Work function and density of states near the Fermi level across films with (010) faces

The numbers in this table are calculated, not measured: work function and density of states near the Fermi level for 11 films with (010) faces, from PW91 runs in SIESTA. Structures come from an earlier relaxation with PBEsol.

```
crystal          crystal structure                     film  work function (eV)  DOS within 0.2 eV of the Fermi level (states/eV per atom)
AgAu3(010)                    C2/m                    7.2 Å               4.510                                                       0.28
PdPtSiGe(010)               Pmc2_1                   18.3 Å               4.151                                                       0.34
CoNi2IrSi4(010)                  –  12 Å, Ir at the surface               4.146                                                       0.42
TiIrO4(010)                 P2_1/c                    9.2 Å               6.542                                                       0.46
Ta2NbN3(010)                  Imm2                    9.0 Å               4.348                                                       0.52
CaZrCo4Si4(010)               C2/m                    7.6 Å               3.973                                                       0.69
TiPdSi2(010)                P2_1/m                    3.5 Å               4.385                                                       0.76
YZrPt2(010)                   Amm2                    5.3 Å               3.252                                                       0.77
CoCuAg2(010)                  C2/m                    8.0 Å               4.050                                                       0.79
FeB(010)                      Pnma                    8.8 Å               4.787                                                       0.87
VNi2(010)                     Immm                    8.8 Å               4.210                                                       1.25
```

Knowing the density of states near the Fermi level here doesn't tell you much about the work function.